### Table of mean nearest-neighbour distance, density and formation energy for crystals that contain ruthenium

VASP 6.6.1 was used with PBEsol to calculate mean nearest-neighbour distance, density and formation energy. The calculations cover 9 crystals that contain ruthenium. The table below gives the results.

<table>
<tr><th>crystal</th><th>structure</th><th>mean nearest-neighbour distance (Å)</th><th>density (g/cm³)</th><th>formation energy (eV/atom)</th></tr>
<tr><td>Ru3W2</td><td>I4/mmm</td><td>2.6760</td><td>15.492</td><td>0.151</td></tr>
<tr><td>NiRu2</td><td>P4/nmm</td><td>2.5494</td><td>11.600</td><td>0.116</td></tr>
<tr><td>Ga3Ru2</td><td>P6_3/mmc</td><td>2.4645</td><td>8.906</td><td>-0.038</td></tr>
<tr><td>Ti2TaNbCu2Ru2</td><td>Pmm2</td><td>2.6319</td><td>9.929</td><td>-0.229</td></tr>
<tr><td>La2Ru6SiGe3</td><td>P-6m2</td><td>2.5818</td><td>9.229</td><td>-0.485</td></tr>
<tr><td>TiNbAl3NiRu4</td><td>Amm2</td><td>2.5496</td><td>8.314</td><td>-0.601</td></tr>
<tr><td>Sr2CaRu3O9</td><td>P4/mmm</td><td>2.1034</td><td>6.187</td><td>-1.855</td></tr>
<tr><td>HfRu2MoO8</td><td>P2/m</td><td>1.9656</td><td>7.557</td><td>-1.889</td></tr>
<tr><td>ZrHfRuPb3O9</td><td>P3m1</td><td>2.1085</td><td>9.329</td><td>-2.086</td></tr>
</table>

The density ranges from 6.187 g/cm³ for Sr2CaRu3O9 to 15.492 g/cm³ for Ru3W2. As a rule, the mean nearest-neighbour distance is larger in crystals whose density is higher. The tendency does not hold for every pair. For ZrHfRuPb3O9, the density is higher than for TiNbAl3NiRu4 (9.329 g/cm³ and 8.314 g/cm³), but the mean nearest-neighbour distance is smaller (2.1085 Å and 2.5496 Å). The 3 crystals that contain oxygen have a mean density of 7.691 g/cm³. The other crystals have a mean density of 10.578 g/cm³.